Here we give the mean nearest-neighbour distance and formation energy of 14 crystals that contain aluminium. The values come from PBEsol calculations in VASP 6.6.1.

```
crystal       structure  mean nearest-neighbour distance (Å)  formation energy (eV/atom)
AlGa2In2BAs6         Cm                               2.3590                      −0.144
YSc2AlO6         P4/mmm                               2.1457                      −2.483
Al2GaBAs3N         Amm2                               2.0149                      −0.288
ScAlBi2O6           R3m                               1.9836                      −2.305
ScAlGaInS6           Cm                               2.3701                      −1.021
Al3Ni2Cu           P4mm                               2.4455                      −0.432
AlFe2SbO6            R3                               1.9570                      −1.664
Ti2AlN         P6_3/mmc                               2.2507                      −1.304
AlCoCuIr          F-43m                               2.5145                      −0.254
Li3Al2             R-3m                               2.7146                      −0.183
TaAl6W            P-6m2                               2.7685                      −0.046
Al2CoNi              Pm                               2.4169                      −0.334
Al2Cu2Rh            R3m                               2.5417                      −0.202
AlGa3Au2          Pn-3m                               2.6172                      −0.292
```

TaAl6W has the highest formation energy in the table, −0.046 eV/atom. YSc2AlO6 has the lowest, −2.483 eV/atom. The formation energy and the mean nearest-neighbour distance tend to rise together. A higher formation energy usually comes with a larger mean nearest-neighbour distance.

Among the departures from this tendency is AlGa2In2BAs6. Its formation energy of −0.144 eV/atom exceeds the −0.292 eV/atom of AlGa3Au2, whereas its mean nearest-neighbour distance (2.3590 Å) is smaller than the 2.6172 Å found for AlGa3Au2. Compare Al2GaBAs3N with AlGa3Au2. Their formation energy is close, −0.288 eV/atom and −0.292 eV/atom. But the mean nearest-neighbour distance is 2.0149 Å for Al2GaBAs3N and 2.6172 Å for AlGa3Au2. Split the table in two. The 3 crystals that contain oxygen have a mean formation energy of −2.151 eV/atom. The remaining ones average −0.409 eV/atom.